Refractive index and band gap of crystals of three elements

The table below lists the refractive index and band gap of 6 crystals of three elements, calculated with r2SCAN+D3(BJ) in the unnamed code. Before these calculations, all structures had already been relaxed with r2SCAN. The mean atomic mass in the table was taken from the formula, not calculated.

```
crystal,long-wavelength refractive index,mean atomic mass (u),band gap (eV)
LiAlO2 (R3m),1.693,16,2.80
Si3Ge3N8 (Cc),2.090,30,3.88
SrTiO3 (I4/mcm),2.377,37,2.31
LiTaO3 (R3c),2.151,47,4.36
AlAgS2 (P6_3/mmc),2.521,50,2.12
Ga4AsP3 (R3m),3.131,56,1.65
```

Crystals with a higher refractive index mostly had a higher mean atomic mass as well, though not in every case. Comparing SrTiO3 with LiTaO3 gave an exception. SrTiO3 had a higher refractive index, 2.377 against 2.151, and still a mean atomic mass that was lower, 37 u against 47 u.